### Point defects in crystals that contain magnesium and their calculated defect formation energy, outward shift of the neighbours and maximum shift of a host atom

This table gives the defect formation energy, outward shift of the neighbours and maximum shift of a host atom of 16 point defects in crystals that contain magnesium, as obtained from SevenNet-l3i5 calculations carried out in SevenNet.

```
crystal,crystal structure,defect,defect formation energy (eV),mean outward shift of neighbours (Å),max. shift of a host atom (Å)
MgZn2O3,I-4m2,"Mg-on-Zn antisite, −2.4% biaxial strain in the (001) plane, cell of 30 atoms",-2.35,-0.018,0.03
MgCdTe2,R3m,"Mg-on-Cd antisite, cell of 28 atoms",-0.81,-0.043,0.05
MgRuSn4,I4/mcm,"Mg vacancy, cell of 23 atoms",0.54,-0.082,0.14
MgPb3Se4,R-3m,"Pb vacancy (site 2 of 2), cell of 31 atoms",1.53,0.010,0.15
MgScB4,Pmmm,"Mg vacancy, cell of 23 atoms",2.34,0.018,0.07
MgZnO2,R3m,"Zn-on-Mg antisite, +3% biaxial strain in the (0001) plane, cell of 28 atoms",2.34,0.014,0.02
MgAlGaO4,R3m,"O vacancy (next to 3 Ga), cell of 27 atoms",3.48,-0.205,0.21
MgZn3HgS5,R3m,"S vacancy (next to 4 Zn), cell of 29 atoms",3.73,-0.167,0.92
MgZn4O5,Cm,"O vacancy (site 3 of 5), cell of 29 atoms",4.01,-0.227,0.23
RbMgF3,P6_3/mmc,"Rb vacancy (site 1 of 2), cell of 29 atoms",5.41,0.035,0.11
MgZn3O4,P3m1,"Zn vacancy (site 1 of 3), cell of 31 atoms",5.50,0.217,0.29
MgBeO2,P3m1,"O vacancy (next to 3 Be and 1 Mg), cell of 35 atoms",6.47,0.126,0.39
Mg5ZnO6,Cmmm,"O vacancy (site 2 of 4), cell of 23 atoms",7.07,0.027,0.04
MgSiO3,R32,"Mg vacancy, cell of 39 atoms",7.24,0.069,0.35
MgO,R-3m,"Mg vacancy, −2.4% biaxial strain in the (111) plane, cell of 31 atoms",7.95,0.072,0.07
MgZnF4,Cmmm,"Mg vacancy, −2% biaxial strain in the (001) plane, cell of 23 atoms",11.99,0.157,0.19
```

In most cases, a larger outward shift of the neighbours goes together with a higher defect formation energy. A comparison of the Mg-on-Zn antisite in MgZn2O3 with the O vacancy in MgZn4O5 runs against this tendency: the Mg-on-Zn antisite in MgZn2O3 has a larger outward shift of the neighbours (-0.018 Å against -0.227 Å), and yet its defect formation energy, -2.35 eV, is lower than the 4.01 eV of the O vacancy in MgZn4O5. The tendency is broken again by the Pb vacancy in MgPb3Se4 and the S vacancy in MgZn3HgS5. For the Pb vacancy in MgPb3Se4 we find a larger outward shift of the neighbours than for the S vacancy in MgZn3HgS5, namely 0.010 Å against -0.167 Å, and yet a defect formation energy of 1.53 eV, which is lower than the 3.73 eV found for the S vacancy in MgZn3HgS5. Of all entries, the Mg vacancy in MgZnF4 shows the highest defect formation energy, at 11.99 eV, while the Mg-on-Zn antisite in MgZn2O3 shows the lowest defect formation energy, at -2.35 eV. The energies listed are for neutral defects, where atoms are exchanged with the pure elements.